This entry gives the calculated formation energy and volume per atom for 11 crystals of space group P-3m1, obtained with PBE in GPAW. The formula gives the mean atomic mass directly. It is not an outcome of the calculations.

| crystal | formation energy (eV/atom) | volume per atom (Å³) | mean atomic mass (u) |
|---|---|---|---|
| Li3YBi2 | −0.6954 | 22.820 | 87.9 |
| NiAgSn2 | −0.1125 | 20.343 | 101.0 |
| NiPtTe2 | −0.1986 | 20.338 | 127.2 |
| HgSnPb4Te6 | −0.3095 | 33.669 | 159.5 |
| Mg2HgSe3 | −0.8055 | 22.234 | 81.0 |
| GaIn2N3 | 0.2642 | 11.878 | 56.9 |
| Zr2NbCN2 | −1.2577 | 11.874 | 52.6 |
| CoRh | 0.0495 | 12.787 | 80.9 |
| GaIn2H9 | 0.3155 | 13.145 | 25.7 |
| AuSn2Sb | −0.0395 | 27.267 | 139.0 |
| Ti3Ta3Al2C4 | −0.7188 | 13.107 | 65.7 |

Crystals with a higher mean atomic mass tend to have a larger volume per atom as well, though not in every case. Compared with Li3YBi2, NiPtTe2 has a higher mean atomic mass (127.2 u against 87.9 u) and still a volume per atom that is smaller (20.338 Å³ against 22.820 Å³). A similar mean atomic mass does not mean a similar volume per atom: Mg2HgSe3 has 81.0 u and 22.234 Å³, CoRh has 80.9 u and 12.787 Å³.

Calculations with PBE usually overestimate volumes slightly. The densities are then slightly too low. The calculations leave open whether all of these crystals can be made, and some of them exist only on paper.